# Ionisation energy and minimum direct gap for a set of films with (11-20) faces

This table gives the ionisation energy and minimum direct gap of 8 films with (11-20) faces. The figures were calculated, using revPBE+D3(BJ) within VASP. Before these calculations, the structures were relaxed using PBEsol, which is not the method used for the values here.

```
crystal            crystal structure    film  ionisation energy (eV)  minimum direct gap (eV)
Ca2BrCl3(11-20)                P-6m2  11.8 Å                   6.170                      4.3
Al4SbAsP2(11-20)                 R3m   4.0 Å                   5.581                      2.0
GaInP2(11-20)                   P3m1   8.0 Å                   5.338                      1.9
AlAuTe2(11-20)                   R3m   8.9 Å                   5.189                      1.5
Li2AlAuAs2(11-20)                R3m   8.5 Å                   3.946                      0.9
KHgSb(11-20)                P6_3/mmc   9.6 Å                   3.795                      0.8
GaInN2(11-20)                   P3m1  10.1 Å                   5.211                      0.8
CaLiGaAs2(11-20)                P3m1   8.3 Å                   4.021                      0.7
```

As a general trend, a crystal with a larger minimum direct gap tends to have a higher ionisation energy too. One case running against this is Li2AlAuAs2(11-20), whose minimum direct gap (0.9 eV) exceeds that of GaInN2(11-20) (0.8 eV) while its ionisation energy (3.946 eV) is lower than that of GaInN2(11-20) (5.211 eV). For the minimum direct gap, the extremes are Ca2BrCl3(11-20) (4.3 eV) and CaLiGaAs2(11-20) (0.7 eV), the former being the largest and the latter the smallest.